**Summary of surface energy and band gap across films that contain silver**

Below are 11 films that contain silver with their surface energy and band gap. All values were calculated with PBE in GPAW with local orbitals.

| crystal | crystal structure | film | surface energy (J/m²) | band gap (eV) |
|---|---|---|---|---|
| Li3AgBrCl3(100) | I4mm | 10.3 Å | 0.192 | 2.6 |
| AlAgSeS(010) | Cc | 8.3 Å | 0.391 | 1.7 |
| Ag3Pd(100) | Pnnm | 10.0 Å | 0.940 | 0.0 |
| CuAgCl2(11-20) | P3m1 | 5.9 Å | 0.097 | 1.4 |
| AgBr(001) | rock salt | 11.7 Å | 0.164 | 0.9 |
| TlAgSe(010) | Pnma | 9.4 Å | 0.246 | 1.3 |
| Co3Ag(111) | Cu3Au type | 4.3 Å | 1.814 | 0.0 |
| AgSbTeSe(11-20) | P3m1 | 4.2 Å | 0.141 | 1.7 |
| Ag3Sn(100) | Pmmn | 9.8 Å | 0.599 | 0.0 |
| AgAu5(100) | C2/m | 21.5 Å | 0.862 | 0.0 |
| AgIO4(110) | I-42m | 3.7 Å | 0.251 | 1.3 |

There is a general tendency for the band gap to be smaller where the surface energy is higher. AlAgSeS(010) has a higher surface energy than AgBr(001) (0.391 J/m² against 0.164 J/m²), but its band gap, 1.7 eV, is larger than that of AgBr(001), 0.9 eV. Comparing Li3AgBrCl3(100) with CuAgCl2(11-20) turns up another exception. The surface energy of Li3AgBrCl3(100) is higher at 0.192 J/m², against 0.097 J/m² for CuAgCl2(11-20), whereas its band gap is larger, at 2.6 eV against 1.4 eV. The surface energy ranges from 0.097 J/m² for CuAgCl2(11-20) up to 1.814 J/m² for Co3Ag(111).